Calculated values of the maximum atomic spin moment and gap between filled and empty levels are given below for 8 point defects in crystals that contain chlorine. They were obtained with PBE, using Quantum ESPRESSO. Prior to these calculations, the structures had been relaxed with PBEsol.

| crystal | crystal structure | defect | max. spin moment of an atom (μB) | gap between filled and empty levels (eV) |
|---|---|---|---|---|
| K6BrCl5 | C2/m | 20% S | 0.80 | 0.00 |
| Rb2PtCl6 | Fm-3m | 16.7% Se | 0.43 | 0.00 |
| PbCl2 | – | 12.5% Te, sheet | 0.41 | 0.00 |
| Ca2NCl | R-3m | Ge-doped, cell of 28 atoms | 0.28 | 0.00 |
| Sr2NCl | R-3m | Sr vacancy, +1% biaxial strain in the (0001) plane, cell of 27 atoms | 0.49 | 0.26 |
| K2PdCl4 | P4/mmm | Sb-doped, cell of 28 atoms | 0.27 | 0.47 |
| BaCSNCl | P2_1/m | 25% As | 0.20 | 0.65 |
| LiCl | rock salt | H interstitial, cell of 33 atoms | 0.55 | 1.77 |

The gap between filled and empty levels and the maximum atomic spin moment do not appear to be related in any clear way for the crystals listed here. The mean maximum atomic spin moment is 0.32 μB among the 3 crystals that contain nitrogen and 0.49 μB among the remaining ones. The values of the maximum atomic spin moment extend from 0.20 μB, obtained for BaCSNCl with 25% As, up to 0.80 μB, obtained for K6BrCl5 with 20% S.